## Worked example: work function and density of states near the Fermi level of films that contain silicon

Here 9 films that contain silicon are compared by their work function and density of states near the Fermi level, each value calculated with PBEsol as implemented in GPAW 26.7.0. Structural relaxation was not part of these runs: it had been done before with PBE.

| crystal | crystal structure | film | work function (eV) | DOS within 0.2 eV of the Fermi level (states/eV per atom) |
|---|---|---|---|---|
| WMoSi4(100) | C2/m | 7.9 Å | 4.49 | 0.56 |
| TiSi2(100) | Fddd | 3.6 Å | 4.02 | 0.65 |
| NbSiC2(11-20) | P3m1 | 9.7 Å | 3.99 | 0.38 |
| ZrSiGe(010) | Fdd2 | 6.8 Å | 3.67 | 0.69 |
| HfTaSi(010) | Amm2 | 7.1 Å | 4.56 | 0.85 |
| CoAuSi2(100) | Pmn2_1 | 5.3 Å | 4.55 | 0.53 |
| Ti5Si8Ge2(010) | – | 10 Å, Ge at the surface | 4.64 | 0.52 |
| WSiGe(010) | Pmmn | 12.1 Å | 4.52 | 0.66 |
| TiVSi4(010) | Amm2 | 3.5 Å | 4.64 | 1.26 |

No clear connection between work function and density of states near the Fermi level can be read from these values.